Calculations with HSE06 in the unnamed code gave band gaps for 10 crystals of space group I4_1md. The results are listed below. The crystal structures were relaxed beforehand with r2SCAN, a different method. The mean atomic mass follows directly from the formula. It was not calculated.

| crystal | mean atomic mass (u) | band gap (eV) |
|---|---|---|
| HfTiO4 | 48.39 | 4.0 |
| ZrTiO4 | 33.85 | 3.9 |
| TaCrO4 | 49.49 | 3.7 |
| TiSnO4 | 38.43 | 3.4 |
| GeSnO4 | 42.56 | 3.1 |
| Ga2TeS2 | 66.23 | 3.0 |
| In2TeS2 | 84.27 | 2.5 |
| NbVO4 | 34.64 | 2.3 |
| TaP | 105.96 | 0.0 |
| Ti4CO | 36.58 | 0.0 |

No clear link between the band gap and the mean atomic mass appears here.